## Data for crystals that contain yttrium: Fermi velocity, density of states near the Fermi level, density and band gap

This table contains calculated Fermi velocity, density of states near the Fermi level, density and band gap for 9 crystals that contain yttrium. Method: WC. Code: GPAW 26.7.0.

```
crystal,structure,mean Fermi velocity (×10⁵ m/s),DOS within 0.2 eV of the Fermi level (states/eV per atom),density (g/cm³),band gap (eV)
YB2,P6/mmm,6.007,0.33,5.17,0.0
YS,rock salt,8.924,0.44,4.94,0.0
YSe,rock salt,8.481,0.49,6.05,0.0
YPbBi2,P4/mmm,7.144,0.57,10.32,0.0
YCu,CsCl type,5.839,0.58,6.29,0.0
YHg,R-3m,4.974,0.87,8.92,0.0
YZn,CsCl type,2.925,1.14,5.89,0.0
YMg,CsCl type,2.861,1.25,3.55,0.0
YHg,rock salt,3.893,1.27,8.62,0.0
```

The density ranges from 3.55 g/cm³ for YMg to 10.32 g/cm³ for YPbBi2. No clear relation between density and density of states near the Fermi level appears in this table.